Table of work function and net spin moment per atom for films with (111) faces

The following table holds calculated work function and net spin moment per atom for 10 films with (111) faces. The calculations used LDA and were run in SIESTA. Before these calculations, the structures were relaxed with PBE.

```
crystal         crystal structure                    film  work function (eV)  net moment per atom (μB)
NiPt3(111)             Cu3Au type                   9.0 Å                5.78                       0.3
Ni3Pt(111)             Cu3Au type                   8.4 Å                5.32                       0.6
Ga2Fe3Pt3(111)                  –  8 Å, Pt at the surface                5.13                       1.0
Ni(111)                       fcc                  12.2 Å                5.12                       0.6
FeNi3(111)             Cu3Au type                   4.1 Å                5.03                       1.2
GaFe3(111)                      –  8 Å, Fe at the surface                4.89                       1.8
Ga2Fe3Ni3(111)                  –  8 Å, Ni at the surface                4.85                       1.1
VAg3(111)              Cu3Au type                   4.8 Å                4.60                       0.9
Mn3Ga2Fe3(111)                  –  8 Å, Mn at the surface                4.54                       2.0
Fe(111)                       bcc                   9.8 Å                3.86                       2.4
```

No crystal here exceeds Fe(111) in net spin moment per atom, and none falls below NiPt3(111). In most cases, where the net spin moment per atom is larger, the work function is smaller. The tendency does not hold for FeNi3(111) and VAg3(111). Although FeNi3(111) has a larger net spin moment per atom (1.2 μB, compared with 0.9 μB), its work function is larger: 5.03 eV against 4.60 eV. Among the crystals, 6 contain iron. Their net spin moments per atom average 1.6 μB, those of the others 0.6 μB.